Using PBEsol in CP2K, we calculate the mean nearest-neighbour distance and density of states near the Fermi level for each of 13 crystals of two elements. The table shows the values.

| crystal | mean nearest-neighbour distance (Å) | DOS within 0.2 eV of the Fermi level (states/eV per atom) |
|---|---|---|
| AuSb2 (fluorite) | 2.9625 | 0.3 |
| AuSn4 (Ccce) | 2.9036 | 0.4 |
| YNi (CsCl type) | 2.8897 | 0.6 |
| Ti2Cd (I4/mmm) | 2.8051 | 0.6 |
| ScCu (CsCl type) | 2.7816 | 0.7 |
| HfRh3 (Cu3Au type) | 2.7567 | 0.9 |
| Re7Mo3 (P3m1) | 2.7161 | 1.0 |
| FePd (R-3m) | 2.6497 | 0.9 |
| HfNi2 (cubic Laves) | 2.5564 | 0.6 |
| Ga3Ru2 (P6_3/mmc) | 2.4727 | 0.5 |
| RuSi (Pnma) | 2.4433 | 0.7 |
| Si7C (P-43m) | 2.1285 | 0.1 |
| W2C (CdI2 type) | 2.1101 | 0.5 |

Re7Mo3 has the highest density of states near the Fermi level in the table, 1.0 states/eV per atom, and Si7C has the lowest density of states near the Fermi level, 0.1 states/eV per atom. No clear tendency connects density of states near the Fermi level and mean nearest-neighbour distance in the table.